### Iron-doped crystals and their calculated distance to the site's neighbours, gap between filled and empty levels and change in volume per atom

For 14 iron-doped crystals, the table reports distance to the site's neighbours, gap between filled and empty levels and change in volume per atom as obtained from calculations with r2SCAN. These calculations were carried out in the unnamed plane-wave code.

\begin{tabular}{lrrrrr}
\hline
crystal & crystal structure & defect & mean distance to neighbours (Å) & gap between filled and empty levels (eV) & change in volume (\%) \\
\hline
In2O3 & R-3c & Fe-doped, cell of 40 atoms & 2.09 & 1.362 & -1.27 \\
MgAl2O4 & Cmcm & Fe-doped, cell of 42 atoms & 2.16 & 1.073 & 0.40 \\
Cs2MnTe2 & C2/c & Fe-doped, cell of 30 atoms & 2.71 & 0.953 & -0.43 \\
Mg4NiO5 & C2/m & Fe-doped, cell of 50 atoms & 2.14 & 0.717 & 0.47 \\
Y2Si2O7 & C2/m & Fe-doped, cell of 33 atoms & 1.77 & 0.698 & 1.66 \\
Al4C3 & R-3m & Fe-doped, cell of 49 atoms & 1.93 & 0.509 & 0.10 \\
Li4Co3OF8 & Cm & Fe-doped, cell of 48 atoms & 2.06 & 0.460 & 0.18 \\
Ba2CoO4 & Pnma & Fe-doped, cell of 28 atoms & 1.78 & 0.421 & -0.11 \\
Si & Cmcm & Fe-doped, cell of 36 atoms & 2.27 & 0.363 & -0.66 \\
Zn2SeS & P3m1 & Fe-doped, cell of 32 atoms & 2.39 & 0.000 & 0.06 \\
Ba3ZrHf2O9 & P4/mmm & Fe-doped, cell of 30 atoms & 2.00 & 0.000 & -2.56 \\
BaTiO3 & P6\_3/mmc & Fe-doped, cell of 30 atoms & 1.98 & 0.000 & -0.56 \\
MgCrF6 & R-3 & Fe-doped, cell of 32 atoms & 1.85 & 0.000 & -0.13 \\
RhP2 & P2\_1/c & Fe-doped, cell of 36 atoms & 2.26 & 0.000 & -1.16 \\
\hline
\end{tabular}

At 2.71 Å, the distance to the site's neighbours of Fe-doped Cs2MnTe2 is the largest in the set. At 1.77 Å, that of Fe-doped Y2Si2O7 is the smallest. Knowing the change in volume per atom of a crystal in this table says little about its distance to the site's neighbours. The mean distance to the site's neighbours is 2.00 Å over the 8 crystals that contain oxygen. Over all other crystals it is 2.23 Å.